This record gives calculated elastic constant C44, estimated Vickers hardness and Poisson's ratio for 12 crystals that contain aluminium. The calculations were run in UPET 0.3.1 with PET-OMat-S.

```
crystal      structure  C44 (GPa)  estimated Vickers hardness (GPa)  Poisson's ratio
AlGa2Sb2P         P3m1      27.49                              4.84             0.25
AlGa2P2N         I-4m2      70.53                              8.62             0.25
AlBSb2             R3m      35.39                              5.54             0.25
Al4GaSb2As3        R3m      28.97                              4.86             0.26
Al3AsP2          P-4m2      56.38                              6.64             0.26
Al3AsP2          I-4m2      56.27                              6.63             0.26
AlGaInN3        P6_3mc      73.77                             13.02             0.26
Al6SbP5           P3m1      35.09                              6.05             0.27
Al3In2P5           R3m      34.13                              5.86             0.27
AlIn3N4          P-43m      97.15                             10.56             0.28
Al3In2Sb4P         R3m      20.70                              3.46             0.29
AlIn2P2N          P3m1      30.98                              5.39             0.30
```

As a rule, where the estimated Vickers hardness was higher, the elastic constant C44 was higher too. Against the tendency, AlGaInN3 shows a higher estimated Vickers hardness than AlIn3N4 (13.02 GPa vs. 10.56 GPa), while its elastic constant C44 is lower (73.77 GPa vs. 97.15 GPa).

The 4 crystals that contain nitrogen had a mean elastic constant C44 of 68.11 GPa, the others one of 36.80 GPa. AlIn3N4 came out with the highest elastic constant C44, 97.15 GPa. At the other end, Al3In2Sb4P gave 20.70 GPa.